Table of minimum direct gap, electron affinity and ionisation energy for films that contain silicon

This section collects minimum direct gap, electron affinity and ionisation energy for 12 films that contain silicon. All values are my own HSEsol results from VASP. Before these calculations, I relaxed all structures with r2SCAN.

```
crystal           crystal structure             film  minimum direct gap (eV)  electron affinity (eV)  ionisation energy (eV)
Si3Sn(11-20)                   P3m1  4.0 Å, H-capped                      3.7                    2.53                   5.965
Ag2HgSiTe4(100)               I-42m           12.6 Å                      1.5                    4.47                   5.902
ZnSiN2(11-20)                  P3m1            9.1 Å                      2.3                    3.59                   5.897
MgSiAs2(110)                  I-42d           10.5 Å                      1.6                    4.09                   5.684
Si5Sn(11-20)                   P3m1  4.0 Å, H-capped                      2.7                    2.81                   5.540
Si2Ge2SnC(11-20)               P3m1            3.8 Å                      1.4                    4.13                   5.314
Si2Ge(11-20)                   P3m1  5.8 Å, H-capped                      2.1                    3.08                   5.202
Si2GeSn(11-20)                 P3m1  8.2 Å, H-capped                      2.5                    3.19                   5.133
SiGe(110)               zinc blende  7.9 Å, H-capped                      1.8                    3.17                   4.999
CdSiBi2(110)                  I-42d            4.6 Å                      0.8                    4.14                   4.940
HfSiSe(100)                  P4/nmm            7.2 Å                      0.2                    4.62                   4.819
HfSi2C3(110)                 Cmc2_1            5.0 Å                      1.9                    2.34                   4.130
```

I see a general tendency for the minimum direct gap to decrease as the electron affinity increases. Si2GeSn(11-20) goes against this. Its electron affinity is larger than that of HfSi2C3(110) (3.19 eV against 2.34 eV), yet its minimum direct gap is larger (2.5 eV against 1.9 eV). The electron affinity ranges from 2.34 eV for HfSi2C3(110) to 4.62 eV for HfSiSe(100).